Calculations with PBE in SIESTA gave the minimum direct gaps of 7 crystals of space group P4/mmm. The table shows the results. A separate relaxation with LDA gave the crystal structures used here. The mean atomic mass is set by the formula of each crystal. The calculations do not affect it.

| crystal | mean atomic mass (u) | minimum direct gap (eV) |
|---|---|---|
| Sr2NbAlO6 | 39.11 | 1.1 |
| BaSrTi2O6 | 41.67 | 2.1 |
| ScInN2 | 46.95 | 1.1 |
| BaSrZr2O6 | 50.34 | 3.5 |
| KLaSn2O6 | 51.14 | 2.1 |
| Ba2HfTiO6 | 59.70 | 2.5 |
| BaSrHf2O6 | 67.79 | 3.9 |

Along BaSrTi2O6 2.1 eV, BaSrZr2O6 3.5 eV, BaSrHf2O6 3.9 eV, only one element is replaced, each time by the next one down its group. Each step raises the minimum direct gap. In most cases, a higher mean atomic mass comes with a larger minimum direct gap.

ScInN2 and BaSrTi2O6 go against this trend. ScInN2 has the higher mean atomic mass of the two, 46.95 u against 41.67 u. Yet its minimum direct gap is smaller: 1.1 eV against 2.1 eV. The mean minimum direct gap is 3.0 eV for the 4 crystals that contain barium. It is 1.4 eV for the remaining ones. Compare BaSrZr2O6 and KLaSn2O6. Their mean atomic mass is almost equal, at 50.34 u and 51.14 u. Their minimum direct gap differs, at 3.5 eV and 2.1 eV.